### Calculated gap between filled and empty levels and maximum shift of a host atom of point defects in crystals that contain oxygen

This table gives the gap between filled and empty levels and maximum shift of a host atom of 8 point defects in crystals that contain oxygen as calculated with PBEsol in VASP 6.6.1.

```
crystal     crystal structure                                                     defect  gap between filled and empty levels (eV)  max. shift of a host atom (Å)
Ba2HfTiO6               Fm-3m                        Hf-on-Ti antisite, cell of 40 atoms                                     2.472                            0.1
La2ZnNiO6                 R-3                        Ni-on-Zn antisite, cell of 40 atoms                                     0.000                            0.1
LuScTa2O8                  P2  O vacancy (next to 1 Lu, 1 Sc and 1 Ta), cell of 23 atoms                                     0.832                            0.1
PbGeO3                    R3c                        Ge-on-Pb antisite, cell of 30 atoms                                     0.167                            0.2
MoPO5                    P4/n                               Mo vacancy, cell of 27 atoms                                     0.297                            0.2
Y2TeO6                    R-3                          Te interstitial, cell of 37 atoms                                     1.399                            0.3
BaTiO3                     Pm                           O interstitial, cell of 31 atoms                                     2.010                            0.7
GaIn3Cd2O8               R-3m                          In interstitial, cell of 29 atoms                                     0.000                            1.9
```

For this set of crystals, knowing the gap between filled and empty levels says little about the maximum shift of a host atom.